Band gap, mean nearest-neighbour distance, work function and surface energy in a set of films with (110) faces that contain oxygen

Using VASP with PBEsol, the band gap, mean nearest-neighbour distance, work function and surface energy of 9 films with (110) faces that contain oxygen were calculated, and they are listed in the following table.

| crystal | crystal structure | film | band gap (eV) | mean nearest-neighbour distance (Å) | work function (eV) | surface energy (J/m²) |
|---|---|---|---|---|---|---|
| NaLiO4(110) | P2/m | 7.6 Å | 0.000 | 1.622 | 4.8 | 0.22 |
| CuAgO4(110) | Imma | 4.1 Å | 0.000 | 1.783 | 7.4 | 0.23 |
| NiO2(110) | I4/m | 20.0 Å | 0.000 | 1.848 | 7.5 | 0.76 |
| CdO(110) | rock salt | 8.3 Å | 0.000 | 2.287 | 4.9 | 1.36 |
| CuPtO2(110) | Pmna | 9.9 Å | 0.000 | 1.934 | 5.1 | 1.37 |
| RhO2(110) | rutile | 12.7 Å | 0.000 | 1.935 | 6.5 | 1.40 |
| TaWO4(110) | I4_1md | 9.8 Å | 0.000 | 1.954 | 4.9 | 1.45 |
| LaO(110) | rock salt | 7.2 Å | 0.000 | 2.434 | 2.6 | 1.48 |
| ZnO(110) | rock salt | 9.1 Å | 0.000 | 2.046 | 5.2 | 1.60 |

The largest mean nearest-neighbour distance belongs to LaO(110), at 2.434 Å, while NaLiO4(110) has the smallest, at 1.622 Å. The mean nearest-neighbour distance and the surface energy tend to rise together: a larger mean nearest-neighbour distance usually goes with a higher surface energy. An exception is CdO(110), whose mean nearest-neighbour distance of 2.287 Å is larger than that of RhO2(110) (1.935 Å), while its surface energy, 1.36 J/m², is lower than that of RhO2(110), 1.40 J/m².